The table lists band gap and maximum atomic spin moment for 7 crystals that contain sulfur. All values were calculated at the PBE+U level with GPAW. Structure relaxation was carried out with PBE prior to the calculations reported here.

```
crystal,band gap (eV),max. spin moment of an atom (μB)
FeSO4 (Cmcm),3.46,3.6
MnZnSO (P3m1),0.63,4.5
MnSO4 (Cmcm),3.56,4.6
LaCoSO2 (Pmm2),0.00,2.0
MnFeS2O8 (C2/m),3.51,4.6
MnCu2SnS4 (I-42m),0.19,4.4
FeCo3S8 (R-3),0.00,1.9
```

A larger maximum atomic spin moment mostly goes with a larger band gap. One exception: maximum atomic spin moment is 4.5 μB for MnZnSO and 3.6 μB for FeSO4, while band gap is 0.63 eV for MnZnSO and 3.46 eV for FeSO4, so the band gap of MnZnSO is smaller despite its larger maximum atomic spin moment.